We computed the formation energy and minimum optical phonon frequency of 10 crystals of two elements at the SevenNet-l3i5+D3(BJ) level in SevenNet, and the table gathers the values.

| crystal | structure | formation energy (eV/atom) | min. optical phonon at Γ (cm⁻¹) |
|---|---|---|---|
| GeO2 | rutile | -1.711 | 146.36 |
| GeO2 | P3_121 | -1.652 | 117.25 |
| WS2 | R3m | -0.969 | 242.94 |
| SnSe2 | CdI2 type | -0.375 | 112.78 |
| CsN3 | P4/mmm | -0.282 | 75.14 |
| RbN3 | P4/mmm | -0.270 | 86.84 |
| NaN3 | R-3m | -0.234 | 145.74 |
| S3Cl2 | P2_1/c | -0.209 | 41.53 |
| P2S5 | Fdd2 | -0.185 | 15.58 |
| Sb2Te3 | Pnma | -0.094 | 15.52 |

At the top end of the minimum optical phonon frequency values sits WS2 with 242.94 cm⁻¹. At the bottom end is Sb2Te3 with 15.52 cm⁻¹. On the whole, the formation energy falls as the minimum optical phonon frequency rises. The trend does not hold for NaN3 and SnSe2. Although the minimum optical phonon frequency of NaN3 is higher (145.74 cm⁻¹ versus 112.78 cm⁻¹), its formation energy (-0.234 eV/atom) is higher than that of SnSe2 (-0.375 eV/atom).